For 14 crystals that contain arsenic, the estimated Vickers hardness and volume per atom were calculated with SevenNet-l3i5. The calculations were run in SevenNet, and the results are collected in the table.

| crystal | structure | estimated Vickers hardness (GPa) | volume per atom (Å³) |
|---|---|---|---|
| Al3Ga3SbAs5 | P3m1 | 4 | 24.8 |
| Al3InAs3P | Amm2 | 5 | 24.3 |
| Ga2In3As5 | Imm2 | 4 | 27.2 |
| Ga5InAs6 | P31m | 4 | 24.7 |
| AlGa2Sb2As | P3m1 | 3 | 27.8 |
| AlGa3In2Sb3As3 | P1 | 3 | 28.7 |
| In4SbAsP2 | Pmm2 | 4 | 29.6 |
| InAs | zinc blende | 3 | 29.7 |
| In4As3P | Amm2 | 4 | 28.9 |
| Al3BAs2P2 | Pmm2 | 6 | 19.3 |
| AlAs | zinc blende | 5 | 23.6 |
| AlGa2InSbAs3 | Cm | 4 | 26.5 |
| AlIn2SbAs2 | Imm2 | 3 | 29.8 |
| Al4As3P | Amm2 | 5 | 22.7 |

- The largest volume per atom in the table is found for AlIn2SbAs2 (29.8 Å³), the smallest for Al3BAs2P2 (19.3 Å³).
- In general, the volume per atom is smaller where the estimated Vickers hardness is higher.
- In4SbAsP2 and AlGa2Sb2As go against this. Although the estimated Vickers hardness of In4SbAsP2 (4 GPa) is higher than that of AlGa2Sb2As (3 GPa), a larger volume per atom is obtained for In4SbAsP2: 29.6 Å³ against 27.8 Å³.
- The 9 crystals that contain indium have a mean volume per atom of 27.7 Å³, the others one of 23.6 Å³.